Consider 20 films that contain oxygen. For each of them, ionisation energy, minimum direct gap and electron affinity were calculated with PBE, using VASP, and the results are collected in the table. The crystal structures used here had previously been relaxed with PBEsol.

| crystal | crystal structure | film | ionisation energy (eV) | minimum direct gap (eV) | electron affinity (eV) |
|---|---|---|---|---|---|
| TaBiO4(110) | I4_1/amd | 7.9 Å | 7.328 | 3.1 | 4.3 |
| WO3(11-20) | P6/mmm | 8.6 Å | 6.814 | 0.8 | 6.1 |
| La2ScAlO6(11-20) | R-3 | 8.3 Å | 5.854 | 3.8 | 2.2 |
| In2O3(0001) | R-3c | 19.3 Å | 6.341 | 1.2 | 5.1 |
| Si2N2O(010) | Cmc2_1 | 5.5 Å | 6.358 | 2.8 | 3.7 |
| MgSiO3(100) | C2/m | 15.5 Å | 6.481 | 3.3 | 3.2 |
| Au2O3(010) | Fdd2 | 9.6 Å | 6.486 | 0.3 | 6.3 |
| MgV2O6(110) | C2/m | 13.0 Å | 7.457 | 2.3 | 5.2 |
| Y2HfSiO7(010) | Cm | 9.2 Å | 5.685 | 4.0 | 1.8 |
| Bi2TeO2(101) | I4/mmm | 7.6 Å | 4.070 | 1.2 | 3.1 |
| Mg2P2O7(110) | C2/m | 10.0 Å | 7.366 | 5.0 | 2.4 |
| HfTiO4(010) | P2_12_12 | 7.6 Å | 6.468 | 2.6 | 3.8 |
| CdSnO3(11-20) | R-3 | 11.0 Å | 6.816 | 1.1 | 5.7 |
| Sc2O3(0001) | P-3m1 | 5.5 Å | 7.044 | 4.0 | 3.1 |
| HfSiO4(110) | F-43m | 5.8 Å | 5.334 | 0.8 | 4.5 |
| LaYO3(11-20) | P3m1 | 5.7 Å | 3.833 | 2.7 | 1.4 |
| TiO2(10-11) | P3_121 | 3.9 Å | 7.423 | 2.6 | 4.8 |
| LaTaSi2O8(100) | I-4m2 | 10.3 Å | 6.957 | 3.1 | 3.9 |
| Al2SiGeO7(010) | Cm | 3.9 Å | 5.686 | 1.2 | 4.5 |
| MgZnO2(010) | Cm | 8.2 Å | 5.645 | 2.1 | 3.5 |

Reading down the column, Mg2P2O7(110) has the largest minimum direct gap, 5.0 eV, and Au2O3(010) the smallest, 0.3 eV. Minimum direct gap and electron affinity tend to move in opposite directions here, a larger minimum direct gap mostly coming with a smaller electron affinity. Against the tendency, TaBiO4(110) combines a larger minimum direct gap than Bi2TeO2(101) (3.1 eV against 1.2 eV) with an electron affinity that is larger (4.3 eV against 3.1 eV).